For 11 crystals that contain platinum, the Fermi velocity and mean nearest-neighbour distance were calculated with PBE in VASP and are given in the table.

| crystal | mean Fermi velocity (×10⁵ m/s) | mean nearest-neighbour distance (Å) |
|---|---|---|
| Ni2PdPt (Pmmm) | 2.5 | 2.63 |
| Pt3Pb (Cu3Au type) | 2.9 | 2.92 |
| CuAgPtIr (P3m1) | 3.0 | 2.72 |
| FeNiPt2 (Pmmm) | 3.0 | 2.66 |
| NiCu2Pt (I4/mmm) | 3.1 | 2.61 |
| Pt3Ir (P4/mmm) | 3.2 | 2.76 |
| CoPtB2 (Amm2) | 3.8 | 2.00 |
| Hf2ZnPt (P4mm) | 3.9 | 2.80 |
| Zr2ZnPt (P4mm) | 4.1 | 2.83 |
| TiZnPt2 (Heusler) | 4.5 | 2.71 |
| Li2InPt (F-43m) | 8.6 | 2.76 |

The largest mean nearest-neighbour distance in the table belongs to Pt3Pb, at 2.92 Å, and the smallest to CoPtB2, at 2.00 Å. Sorting by the mean nearest-neighbour distance gives no clear order in the Fermi velocity.